Mean nearest-neighbour distance and surface energy of films with (0001) faces

Below are the mean nearest-neighbour distance and surface energy for 10 films with (0001) faces. All values were calculated with r2SCAN using VASP.

<table>
<tr><th>crystal</th><th>crystal structure</th><th>film</th><th>mean nearest-neighbour distance (Å)</th><th>surface energy (J/m²)</th></tr>
<tr><td>BaSn3(0001)</td><td>P6_3/mmc</td><td>10.8 Å</td><td>3.15</td><td>0.3</td></tr>
<tr><td>Li(0001)</td><td>R-3m</td><td>5.0 Å</td><td>2.93</td><td>0.5</td></tr>
<tr><td>Ag(0001)</td><td>P6_3/mmc</td><td>16.4 Å</td><td>2.90</td><td>0.9</td></tr>
<tr><td>In3Ag2(0001)</td><td>P-3m1</td><td>5.8 Å</td><td>2.88</td><td>0.5</td></tr>
<tr><td>Mg2PtSn(0001)</td><td>P6_3/mmc</td><td>12.6 Å</td><td>2.71</td><td>0.9</td></tr>
<tr><td>WSi2(0001)</td><td>P6_222</td><td>11.0 Å</td><td>2.50</td><td>2.0</td></tr>
<tr><td>CrSi2(0001)</td><td>P6_222</td><td>4.2 Å</td><td>2.45</td><td>1.8</td></tr>
<tr><td>MgSiO3(0001)</td><td>R-3</td><td>4.6 Å</td><td>1.80</td><td>1.3</td></tr>
<tr><td>SiO2(0001)</td><td>P3_221</td><td>5.5 Å</td><td>1.57</td><td>2.6</td></tr>
<tr><td>BeF2(0001)</td><td>P3_121</td><td>8.7 Å</td><td>1.50</td><td>1.0</td></tr>
</table>

On the whole, the surface energy is lower where the mean nearest-neighbour distance is larger. The tendency does not hold for WSi2(0001) and BeF2(0001): WSi2(0001) has the larger mean nearest-neighbour distance, 2.50 Å against 1.50 Å, but a higher surface energy, 2.0 J/m² against 1.0 J/m². The mean nearest-neighbour distance ranges from 1.50 Å for BeF2(0001) to 3.15 Å for BaSn3(0001).